## Calculated change in volume per atom and distance to the site's neighbours of point defects in crystals that contain lead

The table lists the change in volume per atom and distance to the site's neighbours of 12 point defects in crystals that contain lead, calculated with r2SCAN in VASP.

| crystal | crystal structure | defect | change in volume (%) | mean distance to neighbours (Å) |
|---|---|---|---|---|
| In4PbTe3 | I4/mcm | 8.33% Br | 0.08 | 3.548 |
| Ca3PbO | Pm-3m | Cd-doped, cell of 40 atoms | 0.12 | 3.426 |
| SnPb2Se3 | P-3m1 | Cl-doped, cell of 24 atoms | 0.40 | 3.156 |
| Li2CdPb | Heusler | In-doped, cell of 32 atoms | 0.37 | 2.982 |
| Pb2SeS | R-3m | 25% P | -1.50 | 2.943 |
| Pb4SeS3 | Pmmm | P-doped, cell of 32 atoms | -1.43 | 2.926 |
| ScTaPb2O6 | Pmm2 | 16.7% Cl | 24.22 | 2.855 |
| Si3Pb | P-4m2 | In-doped, cell of 32 atoms | -0.47 | 2.564 |
| Si4Ge4PbC | Imm2 | 25% Sb | 11.24 | 2.559 |
| Pb2SO5 | C2/m | 12.5% In | -0.86 | 2.435 |
| CaMo2PbO8 | I-4 | 12.5% Cl | 11.33 | 2.435 |
| Si4PbC5 | I-4 | 20% N | -0.89 | 1.949 |

Within this set, the change in volume per atom and the distance to the site's neighbours vary largely independently of each other. The 4 crystals that contain oxygen have a mean change in volume per atom of 8.70 %. For the remainder the mean is 0.98 %.